We calculate the mean nearest-neighbour distance, elastic constant C13 and maximum zone-centre phonon frequency without LO shift of 9 crystals that contain nickel with PET-OMat-S in UPET 0.3.1, and the following table reports the results.

<table>
<tr><th>crystal</th><th>structure</th><th>mean nearest-neighbour distance (Å)</th><th>C13 (GPa)</th><th>max. phonon at Γ, no LO shift (cm⁻¹)</th></tr>
<tr><td>Al2Ni5Cu</td><td>I4/mmm</td><td>2.5085</td><td>153.73</td><td>342</td></tr>
<tr><td>Ni2AuPd</td><td>I-4m2</td><td>2.6582</td><td>146.22</td><td>216</td></tr>
<tr><td>ZrNi6Si4</td><td>P-6m2</td><td>2.3225</td><td>135.64</td><td>417</td></tr>
<tr><td>Ni3PtGe4</td><td>P4/mmm</td><td>2.5977</td><td>114.15</td><td>201</td></tr>
<tr><td>Ti4Ni3P8</td><td>P-4m2</td><td>2.3782</td><td>99.25</td><td>388</td></tr>
<tr><td>CrCd2NiPt2</td><td>R3m</td><td>2.6509</td><td>85.08</td><td>169</td></tr>
<tr><td>Ni2PCl</td><td>P-4m2</td><td>2.2096</td><td>68.66</td><td>479</td></tr>
<tr><td>InNi3Bi</td><td>P-6m2</td><td>2.5473</td><td>54.32</td><td>238</td></tr>
<tr><td>CdNiTe2</td><td>R-3m</td><td>2.7640</td><td>44.36</td><td>181</td></tr>
</table>

For the elastic constant C13, Al2Ni5Cu marks the upper end of the table at 153.73 GPa, and CdNiTe2 marks the lower end at 44.36 GPa. Knowing the elastic constant C13 of a crystal in this table tells little about its maximum zone-centre phonon frequency without LO shift.